### Calculated density of states near the Fermi level and work function of films with (110) faces

For 7 films with (110) faces I computed density of states near the Fermi level and work function at the rev-vdW-DF2 level in CP2K. The table gives the values. The crystal structures were relaxed beforehand with PBE.

| crystal | crystal structure | film | DOS within 0.2 eV of the Fermi level (states/eV per atom) | work function (eV) |
|---|---|---|---|---|
| LiGa2Pd(110) | Heusler | 8.8 Å | 0.358 | 3.85 |
| ZrN(110) | rock salt | 9.7 Å | 0.381 | 3.06 |
| Zr2HfN3(110) | I4/mmm | 9.2 Å | 0.387 | 2.49 |
| ReMoTe2S2(110) | Imm2 | 5.1 Å | 0.414 | 4.75 |
| TiSi2(110) | Cmcm | 10.3 Å | 0.464 | 3.68 |
| Al2CuIr(110) | Cmme | 4.3 Å | 0.585 | 4.92 |
| PdPt(110) | I4_1/amd | 5.6 Å | 2.306 | 5.43 |

The highest density of states near the Fermi level in the table belongs to PdPt(110) (2.306 states/eV per atom), the lowest to LiGa2Pd(110) (0.358 states/eV per atom). On the whole, a higher density of states near the Fermi level goes with a larger work function in this table. An exception is Zr2HfN3(110): its density of states near the Fermi level (0.387 states/eV per atom) is higher than that of LiGa2Pd(110) (0.358 states/eV per atom), yet its work function (2.49 eV) is smaller than that of LiGa2Pd(110) (3.85 eV).